Calculated minimum direct gaps for crystals that contain carbon

Here are 8 crystals that contain carbon together with their minimum direct gaps. These values are calculated, not measured: the method is LDA, and the program is VASP 6.6.1. A relaxation with rVV10 provided the crystal structures for these calculations. The mean atomic mass listed here follows from the formula and does not depend on the calculations.

| crystal | structure | mean atomic mass (u) | minimum direct gap (eV) |
|---|---|---|---|
| Sc2CCl2 | P-3m1 | 34.56 | 1.027 |
| H11C23S2O2F5 | P-1 | 11.13 | 1.575 |
| H9C11O | P-1 | 7.49 | 1.912 |
| H12C20S | P-1 | 8.62 | 0.795 |
| H15C7N2ClO4 | P1 | 7.82 | 4.308 |
| ZnH6C2 | P2_1/c | 10.61 | 4.114 |
| MgH6C2 | P2_1/c | 6.04 | 3.353 |
| HgH6C2 | P2_1/c | 25.63 | 3.961 |

There is no obvious tendency linking mean atomic mass and minimum direct gap among these crystals.